For 6 crystals of space group C2/c, the lattice parameter a, effective hole mass and density were computed at the r2SCAN level with GPAW 26.7.0. The results are collected in the table.

| crystal | a (Å) | hole mass (mₑ) | density (g/cm³) |
|---|---|---|---|
| Na3BS3 | 11.735 | 1.9 | 2.038 |
| LaNbS4 | 8.192 | 0.5 | 4.216 |
| Ag2PbO2 | 8.665 | 1.0 | 8.556 |
| SiGe2SnO8 | 12.452 | 1.4 | 6.069 |
| SiGe | 7.861 | 0.2 | 3.896 |
| Na3BSe3 | 12.239 | 1.5 | 3.213 |

The largest effective hole mass in the table is found for Na3BS3 (1.9 mₑ), the smallest for SiGe (0.2 mₑ). The lattice parameter a is mostly larger where the effective hole mass is larger. An exception is formed by Na3BS3 and SiGe2SnO8: the effective hole mass of Na3BS3 (1.9 mₑ) is larger than that of SiGe2SnO8 (1.4 mₑ), yet its lattice parameter a (11.735 Å) is smaller than that of SiGe2SnO8 (12.452 Å).